What follows is a table of 16 films with (100) faces. The density of states near the Fermi level and work function in it were calculated at the LDA level with SIESTA. The crystal structures were relaxed beforehand with PBEsol, not with the method used for these values.

```
crystal             crystal structure                    film  DOS within 0.2 eV of the Fermi level (states/eV per atom)  work function (eV)
Ba2CoAg2Se2O2(100)             I4/mmm                   6.0 Å                                                      0.439                 3.6
Co2Sb(100)                     P4/nmm                   3.7 Å                                                      1.254                 4.5
HfTiSi2Ge2(100)                    C2                   6.5 Å                                                      0.582                 4.2
Ni2Ir3(100)                      C2/m                   3.8 Å                                                      1.806                 5.4
IrO2(100)                      rutile                  11.2 Å                                                      0.782                 6.4
CoNiSi2(100)                   Pmn2_1                   6.3 Å                                                      0.511                 4.8
HfCoNiSi2(100)                  I-4m2                   7.4 Å                                                      0.760                 4.4
NbWSi4(100)                      C2/m                   4.0 Å                                                      0.873                 4.4
Pt2SiGe(100)                   Pmn2_1                   7.3 Å                                                      0.401                 4.9
MnAlGe(100)                    P4/nmm                   3.8 Å                                                      0.875                 4.5
RhRu(100)                          C2                   9.1 Å                                                      1.252                 4.8
NiPdSiGe(100)                  Pmn2_1                   6.9 Å                                                      0.403                 4.7
Nb2SbAsP2(100)                      –  8 Å, Sb at the surface                                                      0.468                 4.0
Ti8CN3(100)                      Cmmm                   3.5 Å                                                      0.988                 3.1
NbVO4(100)                    P-42_1m                   9.4 Å                                                      0.486                 5.5
ZrTiSi2Ge2(100)                    C2                   6.5 Å                                                      0.567                 4.1
```

If you sort by density of states near the Fermi level, Ni2Ir3(100) comes out on top with 1.806 states/eV per atom and Pt2SiGe(100) at the bottom with 0.401 states/eV per atom. Work function and density of states near the Fermi level don't seem to be connected in any obvious way here. With a work function of 5.4 eV for Ni2Ir3(100) and 5.5 eV for NbVO4(100), the two are close in that respect, yet the density of states near the Fermi level is quite different (1.806 states/eV per atom versus 0.486 states/eV per atom).